Listed below are 13 point defects in crystals that contain silicon together with their density of states near the Fermi level, distance to the site's neighbours and change in volume per atom. All values were obtained from PBEsol calculations performed in the unnamed code.

| crystal | crystal structure | defect | DOS within 0.4 eV of the Fermi level (states/eV per atom) | mean distance to neighbours (Å) | change in volume (%) |
|---|---|---|---|---|---|
| Fe11Si5 | Pm-3m | Ge-doped, cell of 32 atoms | 0.79 | 2.438 | 0.70 |
| Ti6SiGe2 | P-62m | As-doped, cell of 54 atoms | 0.68 | 2.571 | 0.05 |
| HfCoNiSi2 | C2/m | Ge-doped, cell of 30 atoms | 0.63 | 2.299 | 0.65 |
| HfNi2Si2 | I4/mmm | Zn-doped, cell of 25 atoms | 0.60 | 2.324 | 0.62 |
| WSi2 | I4/mmm | 25% Cr | 0.57 | 2.624 | 1.26 |
| NbSiC2 | P3m1 | P-doped, cell of 36 atoms | 0.38 | 2.369 | 2.11 |
| Pt2Si | I4/mmm | 12.5% Zn | 0.33 | 2.711 | 0.70 |
| Ti2Si3Ge | P2 | 6.25% Nb | 0.33 | 2.710 | 0.28 |
| Ni4Si3Ge | Pm | Co-doped, cell of 32 atoms | 0.29 | 2.462 | -0.14 |
| Ni3IrSi4 | Pm | 25% Al | 0.28 | 2.495 | 0.08 |
| Co3Ni2Si10 | R-3m | 25% Au | 0.26 | 2.589 | 3.59 |
| CoNi2Si6 | Immm | Sb-doped, cell of 36 atoms | 0.20 | 2.431 | 2.71 |
| Si4GeC3 | Pm | B-doped, cell of 32 atoms | 0.09 | 1.821 | -2.30 |

Within the table, the density of states near the Fermi level is highest for Ge-doped Fe11Si5, at 0.79 states/eV per atom, and lowest for B-doped Si4GeC3, at 0.09 states/eV per atom. No systematic connection between the density of states near the Fermi level and the distance to the site's neighbours is apparent in these data.